The table lists the maximum zone-centre phonon frequency without LO shift, mean nearest-neighbour distance and formation energy of 15 crystals of space group Cmcm, calculated with PET-MAD-S 1.6 in UPET 0.3.1.

| crystal | max. phonon at Γ, no LO shift (cm⁻¹) | mean nearest-neighbour distance (Å) | formation energy (eV/atom) |
|---|---|---|---|
| NaBBr4 | 597.46 | 2.183 | −1.088 |
| Zn2InN | 665.97 | 2.238 | 0.084 |
| KCuS2 | 396.74 | 2.454 | −0.685 |
| CsCuCl2 | 262.48 | 2.567 | −1.428 |
| InPb2N | 304.17 | 2.620 | 0.377 |
| WSiGe | 373.18 | 2.625 | −0.063 |
| Au2PbSb2 | 216.55 | 2.636 | 0.199 |
| Ti3Ru | 294.30 | 2.652 | −0.417 |
| CsAg2Cl3 | 236.68 | 2.746 | −1.176 |
| MgAg | 218.41 | 2.820 | −0.154 |
| Al2In | 280.11 | 2.829 | 0.133 |
| YAg | 147.27 | 3.026 | −0.319 |
| Na2LiTe3 | 209.44 | 3.068 | −0.827 |
| TlCdI3 | 113.95 | 3.097 | −0.879 |
| TlGeI3 | 130.90 | 3.107 | −0.632 |

The tendency is clear but not strict: a higher maximum zone-centre phonon frequency without LO shift usually means a smaller mean nearest-neighbour distance. Compare Al2In with Au2PbSb2: maximum zone-centre phonon frequency without LO shift 280.11 cm⁻¹ against 216.55 cm⁻¹, mean nearest-neighbour distance 2.829 Å against 2.636 Å. The maximum zone-centre phonon frequency without LO shift of Al2In is higher, yet its mean nearest-neighbour distance is larger. The largest mean nearest-neighbour distance in the table belongs to TlGeI3 (3.107 Å), the smallest to NaBBr4 (2.183 Å).